Volume per atom, density and band gap of crystals that contain oxygen

For this exercise I calculated the volume per atom, density and band gap of 9 crystals that contain oxygen with PBEsol, running the unnamed code, and collected the results in the table below. I did not calculate the mean atomic mass. It comes directly from the chemical formula.

```
crystal             volume per atom (Å³)  mean atomic mass (u)  density (g/cm³)  band gap (eV)
Ca2TiMnO6 (P4/mmm)                 10.79                  27.9             4.29            0.0
Li2PdO2 (Immm)                     10.23                  30.5             4.95            1.2
CsAsH2O4 (P2_1/m)                  15.65                  34.2             3.63            4.1
FeSbO4 (Cmmm)                      11.11                  40.3             6.02            0.3
Ga3InO6 (R3)                       10.40                  42.0             6.71            2.1
Na5In3O4 (C2/m)                    17.22                  43.6             4.21            0.0
NaLaHf2O6 (Imm2)                   13.14                  61.5             7.77            4.1
Ba2PbO4 (I4/mmm)                   17.47                  78.0             7.41            1.4
InAg3Bi2O6 (C2/m)                  16.87                  79.4             7.81            1.5
```

The density ranges from 3.63 g/cm³ for CsAsH2O4 up to 7.81 g/cm³ for InAg3Bi2O6. I see a tendency for mean atomic mass and density to go up together, with some exceptions. There are exceptions, such as CsAsH2O4 and Ca2TiMnO6: CsAsH2O4 has the higher mean atomic mass (34.2 u against 27.9 u), yet its density is lower (3.63 g/cm³ against 4.29 g/cm³). Why is CsAsH2O4 less dense than Ca2TiMnO6 when its atoms are heavier? Each atom takes up more space, 15.65 Å³ against 10.79 Å³. Density is mean atomic mass over volume per atom, so the larger volume outweighs the extra mass. Na5In3O4 and Li2PdO2 likewise go against the trend. I get 43.6 u and 30.5 u for the mean atomic mass of Na5In3O4 and Li2PdO2, so Na5In3O4 has the higher mean atomic mass. Its density, however, is lower: 4.21 g/cm³ for Na5In3O4 and 4.95 g/cm³ for Li2PdO2. I find Na5In3O4 less dense than Li2PdO2, although its atoms are heavier. The explanation is the volume per atom, 17.22 Å³ for Na5In3O4 and 10.23 Å³ for Li2PdO2. With density being mass over volume per atom, nothing else is needed.